## The effective electron mass and formation energy of crystals of four elements

The table lists the effective electron mass and formation energy of 7 crystals of four elements. All values were calculated with r2SCAN in VASP 6.6.1.

| crystal | structure | electron mass (mₑ) | formation energy (eV/atom) |
|---|---|---|---|
| Cu2HgSiTe4 | Aem2 | 0.062 | -0.13 |
| Ba2TiPbO6 | Pmm2 | 0.288 | -2.68 |
| Cs2LiInCl6 | R-3m | 0.833 | -1.95 |
| NaLiY2Se4 | Cm | 0.467 | -1.96 |
| InAg2BSe4 | I-4 | 0.113 | -0.33 |
| ZrTi2GeO8 | Pm | 1.730 | -2.97 |
| NaAgCO3 | P6_3/mmc | 0.471 | -1.36 |

The range of the formation energy runs from -2.97 eV/atom for ZrTi2GeO8 to -0.13 eV/atom for Cu2HgSiTe4. Crystals with a larger effective electron mass mostly have a lower formation energy. This is a tendency, not a strict rule. Cs2LiInCl6 and Ba2TiPbO6 do not fit the tendency. Cs2LiInCl6 has a larger effective electron mass (0.833 mₑ, against 0.288 mₑ for Ba2TiPbO6). Its formation energy is higher all the same (-1.95 eV/atom, against -2.68 eV/atom). Keep one limit in mind. Such calculations cannot show that every crystal here can be made. Some have only been described on paper.